**Volume per atom, lattice parameter b and formation energy, crystals of space group Pnma that contain germanium**

Table lists 8 crystals of space group Pnma that contain germanium with volume per atom, lattice parameter b and formation energy, calculated with PBE in Quantum ESPRESSO 7.5.

```
crystal,volume per atom (Å³),b (Å),formation energy (eV/atom)
Pt2Ge,15.9,3.478,-0.3406
NiGe,13.7,3.483,-0.3130
PdGe,16.6,3.606,-0.4512
PtGe,16.9,3.742,-0.4629
TiNiGe,14.0,3.754,-0.6739
Pd2Ge,15.6,3.763,-0.5170
NbIrGe,15.8,3.919,-0.5299
ZrGe,19.0,3.941,-0.8165
```

In most rows a higher formation energy goes with a smaller lattice parameter b. Counterexample: formation energy of NiGe is higher than that of Pt2Ge (−0.3130 eV/atom, −0.3406 eV/atom), yet the lattice parameter b of NiGe is larger (3.483 Å, 3.478 Å).

Of all entries, ZrGe has the largest lattice parameter b and Pt2Ge the smallest (3.941 Å and 3.478 Å). NiGe 3.483 Å, PdGe 3.606 Å, PtGe 3.742 Å. Lattice parameter b increases with each step down the group. Volumes from PBE tend to be slightly larger than measured ones, which makes the densities slightly too low.